# Distance to the site's neighbours, density of states near the Fermi level and change in volume per atom across point defects in crystals that contain nitrogen

Below are 8 point defects in crystals that contain nitrogen with their distance to the site's neighbours, density of states near the Fermi level and change in volume per atom, all computed at the PBEsol level using VASP 6.6.1.

```
crystal    crystal structure    defect  mean distance to neighbours (Å)  DOS within 0.4 eV of the Fermi level (states/eV per atom)  change in volume (%)
TiMoN                 I4_1md    10% Bi                           2.5168                                                       0.68                   4.7
Ti7CN6                  R-3m  14.3% Zr                           2.2512                                                       0.38                   4.1
MoN                   P6_3mc  12.5% Sn                           2.2945                                                       0.49                   3.8
TaNb3C2N2                 Pm   12.5% B                           2.2602                                                       0.52                   0.7
Zr2TiN3                P-3m1  12.5% Hf                           2.2216                                                       0.34                  −0.3
Ti2CN                   R-3m     25% O                           2.1762                                                       0.34                  −0.5
ZrTiN2                 P-6m2  11.1% Ta                           2.1793                                                       0.32                  −0.7
ZrTiCN                  P4mm   12.5% V                           2.1849                                                       0.29                  −2.3
```

- In this set, the distance to the site's neighbours is largest for TiMoN with 10% Bi (2.5168 Å) and smallest for Ti2CN with 25% O (2.1762 Å).
- Crystals with a larger distance to the site's neighbours tend to have a higher density of states near the Fermi level as well.
- Compare ZrTiCN with 12.5% V and Ti2CN with 25% O: ZrTiCN with 12.5% V has the larger distance to the site's neighbours, 2.1849 Å against 2.1762 Å, yet its density of states near the Fermi level of 0.29 states/eV per atom is lower than the 0.34 states/eV per atom found for Ti2CN with 25% O.